### Crystals that contain lithium, calculated formation energy, density and mean nearest-neighbour distance

For 9 crystals that contain lithium, formation energy, density and mean nearest-neighbour distance were calculated with PBE using GPAW 26.7.0. The results are listed below.

| crystal | structure | formation energy (eV/atom) | density (g/cm³) | mean nearest-neighbour distance (Å) |
|---|---|---|---|---|
| Li9Al4 | P-1 | -0.161 | 1.304 | 2.6981 |
| Li3PS4 | I-42m | -0.940 | 1.869 | 2.2182 |
| Li2TiCu2S4 | Cm | -0.977 | 3.083 | 2.3288 |
| Li3GaIn | R3m | -0.312 | 3.938 | 2.7638 |
| NaLiAg2Te2 | P-3m1 | -0.534 | 5.640 | 2.9395 |
| Li2Pb | cubic Laves | -0.156 | 5.763 | 2.9865 |
| LiGa6Pd | P4/mmm | -0.245 | 5.814 | 2.6307 |
| LiIn2Cu3 | P-3m1 | 0.063 | 6.300 | 2.5482 |
| LiIn4Cu | I422 | -0.081 | 6.944 | 2.8504 |

- Formation energy is highest for LiIn2Cu3 (0.063 eV/atom) and lowest for Li2TiCu2S4 (-0.977 eV/atom).
- In most pairs of crystals, the one with the higher density also has the higher formation energy.
- NaLiAg2Te2 and Li9Al4 run against this tendency. NaLiAg2Te2 has the higher density, 5.640 g/cm³ against 1.304 g/cm³, yet its formation energy is lower: -0.534 eV/atom against -0.161 eV/atom.
- Averaged over the 3 crystals that contain indium, formation energy is -0.110 eV/atom. Over the other crystals it is -0.502 eV/atom.

With PBE, calculated volumes are usually a little too large, which makes the densities slightly too low.